For 9 crystals that contain tellurium, the band gaps were computed with VASP 6.6.1 using G0W0@PBEsol. The values are collected in the table below. Relaxation of the crystal structures had been carried out with PBE before the present calculations. The column for mean atomic mass stands apart from the others, being derived from the formula rather than calculated.

| crystal | structure | band gap (eV) | mean atomic mass (u) |
|---|---|---|---|
| Pb2TeSe | P4/mmm | 0.5 | 155.2 |
| Zn2TeSe | P3m1 | 1.2 | 84.3 |
| ZnCdTe2 | P3m1 | 1.3 | 108.2 |
| KLaTeS | R3m | 2.6 | 84.4 |
| BaTe | rock salt | 2.6 | 132.5 |
| BeTe | zinc blende | 2.8 | 68.3 |
| Li2Te | antifluorite | 3.7 | 47.2 |
| CsKTeCl6 | F-43m | 4.4 | 56.9 |
| Cs2TeCl6 | Fm-3m | 4.5 | 67.3 |

A larger band gap generally goes along with a lower mean atomic mass in this table. A comparison of BaTe with Zn2TeSe runs the other way. With 2.6 eV against 1.2 eV, the band gap of BaTe is larger, while its mean atomic mass, 132.5 u against 84.3 u, is higher. The largest band gap in the table, 4.5 eV, belongs to Cs2TeCl6, whereas Pb2TeSe has the smallest, 0.5 eV.